# Crystals that contain gallium: effective hole mass and band gap

The following table holds 8 crystals that contain gallium. For each of them the effective hole mass and band gap were calculated with r2SCAN, and the program used was VASP 6.6.1.

```
crystal,structure,hole mass (mₑ),band gap (eV)
TaGaO4,C2/m,2.7,4.66
VGaO4,C2/m,2.1,2.49
Ga6AsP5,C222,0.2,1.78
Al2Ga2SbP3,Amm2,0.2,0.52
ScGaIn2N4,R-3m,0.5,1.66
Ga5B2N7,R3m,0.5,2.86
Al2Ga3InAs6,Cm,0.2,0.99
GaB3P4,Cm,0.3,0.64
```

- The band gap is largest for TaGaO4, at 4.66 eV, and smallest for Al2Ga2SbP3, at 0.52 eV.
- On the whole, the effective hole mass is larger where the band gap is larger, although this is a tendency and not a strict rule.
- Ga6AsP5 and GaB3P4 go against this. Although Ga6AsP5 has the larger band gap of the two (1.78 eV and 0.64 eV), its effective hole mass of 0.2 mₑ is smaller than the 0.3 mₑ of GaB3P4.
- Of the crystals in the table, 3 contain phosphorus. Their mean band gap is 0.98 eV, while that of the others is 2.53 eV.